Calculated maximum atomic spin moment and maximum gap near the Fermi level of point defects in crystals that contain oxygen

Listed are 15 point defects in crystals that contain oxygen together with their maximum atomic spin moment and maximum gap near the Fermi level. The values were calculated in VASP with SCAN. The crystal structures had been relaxed with r2SCAN before these calculations were performed.

| crystal | crystal structure | defect | max. spin moment of an atom (μB) | max. gap near the Fermi level (eV) |
|---|---|---|---|---|
| ZrHfO4 | I4_1/a | Y-doped, cell of 24 atoms | 0.12 | 4.655 |
| Mg2SiO4 | Cmc2_1 | Ga-doped, cell of 42 atoms | 0.14 | 5.334 |
| Sc2TaNbO8 | P2 | Cd-doped, cell of 24 atoms | 0.14 | 3.972 |
| BPO4 | I-4 | Sn-doped, cell of 30 atoms | 0.15 | 4.953 |
| Zr2HfTiO8 | Cmmm | P-doped, cell of 24 atoms | 0.34 | 0.862 |
| Ta2O5 | C2/c | H interstitial, cell of 29 atoms | 0.38 | 3.352 |
| LuAl2GaO6 | R3 | Al vacancy (site 2 of 2), cell of 39 atoms | 0.41 | 3.989 |
| ZnGa2O4 | spinel | Zn vacancy, cell of 27 atoms | 0.43 | 2.120 |
| TiO2 | P6_422 | 16.7% F | 0.45 | 3.615 |
| SiO2 | C2 | 12.5% N | 0.60 | 3.945 |
| InBO3 | R-3c | 4.17% N | 0.61 | 2.064 |
| GeSnO4 | P2/c | N-doped, cell of 24 atoms | 0.63 | 2.161 |
| HfTi2VO8 | Pm | O vacancy (site 8 of 8), cell of 23 atoms | 0.97 | 2.216 |
| HfSnO4 | P-4m2 | V-doped, cell of 24 atoms | 0.97 | 1.231 |
| MnAl2O4 | spinel | Mn vacancy, cell of 27 atoms | 4.16 | 1.985 |

For most pairs of crystals in the table, the one with the larger maximum atomic spin moment has the smaller maximum gap near the Fermi level. The tendency does not hold for the O vacancy in HfTi2VO8 and P-doped Zr2HfTiO8. With a maximum atomic spin moment of 0.97 μB, the O vacancy in HfTi2VO8 exceeds P-doped Zr2HfTiO8 (0.34 μB) in this respect, but its maximum gap near the Fermi level of 2.216 eV is larger than that of P-doped Zr2HfTiO8, which is 0.862 eV. The maximum gap near the Fermi level ranges from 0.862 eV for P-doped Zr2HfTiO8 to 5.334 eV for Ga-doped Mg2SiO4. The maximum atomic spin moment hardly distinguishes SiO2 with 12.5% N (0.60 μB) from InBO3 with 4.17% N (0.61 μB), whereas the maximum gap near the Fermi level does, being 3.945 eV for the former and 2.064 eV for the latter.